# Computed formation energy, density of states near the Fermi level and mean nearest-neighbour distance of crystals of space group P-3m1

Here we list formation energy, density of states near the Fermi level and mean nearest-neighbour distance for 9 crystals of space group P-3m1. The calculations used LDA and were run in GPAW.

| crystal | formation energy (eV/atom) | DOS within 0.2 eV of the Fermi level (states/eV per atom) | mean nearest-neighbour distance (Å) |
|---|---|---|---|
| NiRh2 | 0.061 | 1.625 | 2.526 |
| Ti2Nb4C3 | -0.581 | 0.841 | 2.135 |
| ReSeS | -0.328 | 0.605 | 2.410 |
| Al6Co2Ni | -0.384 | 0.587 | 2.404 |
| Co2NiSn6 | -0.204 | 0.369 | 2.602 |
| Zr2TaC3 | -0.904 | 0.252 | 2.258 |
| Al3NiRu2 | -0.704 | 0.230 | 2.497 |
| ZrPtSe4 | -0.886 | 0.189 | 2.572 |
| Zr2TiC3 | -0.896 | 0.151 | 2.245 |

As a rule of thumb, a higher density of states near the Fermi level comes with a higher formation energy in this table. Some crystals do not follow it. The trend does not hold for Ti2Nb4C3 and Co2NiSn6. Density of states near the Fermi level: 0.841 states/eV per atom for Ti2Nb4C3, 0.369 states/eV per atom for Co2NiSn6. Formation energy: -0.581 eV/atom for Ti2Nb4C3, -0.204 eV/atom for Co2NiSn6. So Ti2Nb4C3 has the higher density of states near the Fermi level, but its formation energy is lower. Zr2TaC3 and ZrPtSe4 also break the trend. Density of states near the Fermi level: 0.252 states/eV per atom for Zr2TaC3, 0.189 states/eV per atom for ZrPtSe4. Formation energy: -0.904 eV/atom for Zr2TaC3, -0.886 eV/atom for ZrPtSe4. So Zr2TaC3 has the higher density of states near the Fermi level but the lower formation energy. The formation energy is highest for NiRh2 and lowest for Zr2TaC3. The values are 0.061 eV/atom and -0.904 eV/atom.